For 9 sheets that contain arsenic, the following table gives the layer spacing and mean nearest-neighbour distance as calculated with rev-vdW-DF2 in VASP.

| crystal | form | layer spacing (Å) | mean nearest-neighbour distance (Å) |
|---|---|---|---|
| AsN | 3 layers | 5.1064 | 1.9106 |
| BAs | 5 layers | 3.6574 | 1.9561 |
| TiZnAs2S8 | 2 layers | 6.0946 | 2.2269 |
| As5P | 2 layers | 5.4378 | 2.4458 |
| CrAsBr | 2 layers | 5.7542 | 2.4783 |
| SiPbSbAs | 2 layers | 9.1522 | 2.5327 |
| As4Te3S3 | 2 layers | 9.5784 | 2.5575 |
| WAsBr | 2 layers | 6.8639 | 2.5890 |
| GaAsTeSe2 | 2 layers | 9.4865 | 2.6469 |

As4Te3S3 has the largest layer spacing in the table, 9.5784 Å, and BAs has the smallest, 3.6574 Å. In most cases, a crystal with a larger mean nearest-neighbour distance also has a larger layer spacing. BAs and AsN go against this tendency: BAs has the larger mean nearest-neighbour distance (1.9561 Å against 1.9106 Å), yet its layer spacing is smaller (3.6574 Å against 5.1064 Å).